For 9 point defects in crystals that contain molybdenum, I give the change in volume per atom and distance to the site's neighbours below. These are calculated values, obtained with SevenNet-0 as implemented in SevenNet 0.13.0.

| crystal | crystal structure | defect | change in volume (%) | mean distance to neighbours (Å) |
|---|---|---|---|---|
| Cr2Mo2CN3 | P3m1 | 12.5% V | 0.2 | 2.0943 |
| MoP | WC type | Gd-doped, cell of 36 atoms | 2.0 | 2.6270 |
| MoSiC2 | P3m1 | 5.56% Nb | 0.4 | 2.1415 |
| Mo2As3P | Cm | Si-doped, cell of 36 atoms | 0.1 | 2.5764 |
| TiTa2MoC2 | P3m1 | Nb-doped, cell of 24 atoms | 0.7 | 2.1765 |
| ZrHfMo4 | F-43m | 6.25% W | 0.1 | 2.6980 |
| CrMoN2 | P6_3/mmc | 25% Ti | -0.3 | 2.0825 |
| Mo | bcc | Zn-doped, cell of 32 atoms | 0.1 | 2.7532 |
| MoSi2C3 | P3m1 | 12.5% Sb | 4.1 | 2.0993 |

There is no evident trend connecting the change in volume per atom with the distance to the site's neighbours in these data. Mean distance to the site's neighbours: 2.1279 Å for the 4 crystals that contain carbon, 2.5474 Å for all others.